This table lists maximum atomic spin moment and gap between filled and empty levels for 8 bismuth-doped crystals. All values were calculated with PBEsol in Quantum ESPRESSO.

```
crystal    crystal structure                      defect  max. spin moment of an atom (μB)  gap between filled and empty levels (eV)
SnSiO4                C222_1  Bi-doped, cell of 24 atoms                              0.22                                     0.364
Sr2TiO4               I4/mmm  Bi-doped, cell of 35 atoms                              0.17                                     0.272
Mg2TiSiO6                 R3  Bi-doped, cell of 40 atoms                              0.17                                     0.193
Li2TiSiO5             P4/nmm  Bi-doped, cell of 36 atoms                              0.18                                     0.082
ZrHfGe2O8                I-4  Bi-doped, cell of 24 atoms                              0.14                                     0.000
Si2GeSnO8               Cmmm  Bi-doped, cell of 48 atoms                              0.12                                     0.000
TaNbN2                 P-6m2  Bi-doped, cell of 48 atoms                              0.01                                     0.000
BaZr2PbO6               Pmm2  Bi-doped, cell of 40 atoms                              0.12                                     0.000
```

The maximum atomic spin moment ranges from 0.01 μB for Bi-doped TaNbN2 to 0.22 μB for Bi-doped SnSiO4. The maximum atomic spin moments mostly follow the gaps between filled and empty levels. A crystal with a larger gap between filled and empty levels usually has a larger maximum atomic spin moment. Compare Bi-doped Sr2TiO4 with Bi-doped Li2TiSiO5. The gap between filled and empty levels of Bi-doped Sr2TiO4, 0.272 eV, is larger than the 0.082 eV of Bi-doped Li2TiSiO5. The maximum atomic spin moment of Bi-doped Sr2TiO4, 0.17 μB, is smaller than the 0.18 μB of Bi-doped Li2TiSiO5. This goes against the tendency. The 4 crystals that contain silicon have a mean maximum atomic spin moment of 0.17 μB. The others have a mean of 0.11 μB.